# Calculated volume per atom and net spin moment per atom of crystals that contain iron

Here we have 10 crystals that contain iron. For each one the table gives the volume per atom and net spin moment per atom. These are calculated values, from rVV10 runs in VASP 6.6.1.

<table>
<tr><th>crystal</th><th>volume per atom (Å³)</th><th>net moment per atom (μB)</th></tr>
<tr><td>ZnFeO2 (P4mm)</td><td>11.0</td><td>0.780</td></tr>
<tr><td>Fe3Pt (Cu3Au type)</td><td>13.3</td><td>2.107</td></tr>
<tr><td>FePd (WC type)</td><td>14.2</td><td>1.594</td></tr>
<tr><td>FePt (WC type)</td><td>14.5</td><td>1.561</td></tr>
<tr><td>FePt2 (P-3m1)</td><td>15.2</td><td>1.223</td></tr>
<tr><td>Fe2Sb (P4/nmm)</td><td>15.6</td><td>0.000</td></tr>
<tr><td>NbFeSe2S2 (P-6m2)</td><td>19.8</td><td>0.263</td></tr>
<tr><td>TaFeTe2Se2 (P-6m2)</td><td>23.9</td><td>0.293</td></tr>
<tr><td>NbFeTe2Se2 (P-6m2)</td><td>24.0</td><td>0.280</td></tr>
<tr><td>FeBr3 (R-3)</td><td>27.1</td><td>0.000</td></tr>
</table>

Split the table in two. The 3 crystals that contain platinum have a mean net spin moment per atom of 1.630 μB. The others have a mean of 0.459 μB. A rough rule holds in this set. A larger net spin moment per atom tends to come with a smaller volume per atom. Treat it as a tendency only. The trend does not hold for every pair. Compare NbFeTe2Se2 with Fe2Sb. The net spin moment per atom of NbFeTe2Se2 is 0.280 μB, that of Fe2Sb is 0.000 μB. But the volume per atom of NbFeTe2Se2 is larger, at 24.0 Å³ against 15.6 Å³.